For 10 zirconium-doped crystals, the table gives the change in volume per atom and substitution energy. These values come from calculations with LDA, carried out in the unnamed code.

```
crystal     crystal structure                                                                 defect  change in volume (%)  substitution energy (eV)
TiAlCu2               Heusler                                             Zr-doped, cell of 32 atoms                   1.5                     -0.08
Ta2Nb4C3                   Cm                                             Zr-doped, cell of 27 atoms                   1.0                      0.21
TiTa3C3                   R3m                                             Zr-doped, cell of 28 atoms                   1.1                     -0.28
YRu3B2                   Cmmm  Zr-doped, −1.6% biaxial strain in the (10-10) plane, cell of 36 atoms                  -0.2                      0.02
ScAlGaInO6                 R3                                             Zr-doped, cell of 40 atoms                   1.1                      1.83
Nb2CN                    R-3m                                             Zr-doped, cell of 28 atoms                   0.8                     -1.17
Ti2NbVO8                   Cm                                             Zr-doped, cell of 36 atoms                   2.1                     -0.83
TaNb2C3                  Immm      Zr-doped, +2% biaxial strain in the (001) plane, cell of 30 atoms                   0.5                     -0.74
YTaC2                    R-3m                                             Zr-doped, cell of 28 atoms                   1.3                      0.20
Nb3Sb                P4_2/mmc    Zr-doped, −2.4% biaxial strain in the (001) plane, cell of 32 atoms                   0.5                      0.19
```

The highest substitution energy in the table belongs to Zr-doped ScAlGaInO6, at 1.83 eV, and the lowest to Zr-doped Nb2CN, at -1.17 eV. We see no systematic link between the change in volume per atom and the substitution energy among these crystals. Among the crystals, 5 contain niobium. Their mean substitution energy is -0.47 eV, whereas that of the others is 0.34 eV. Each defect is neutral, and its energy is for atoms exchanged with the pure elements.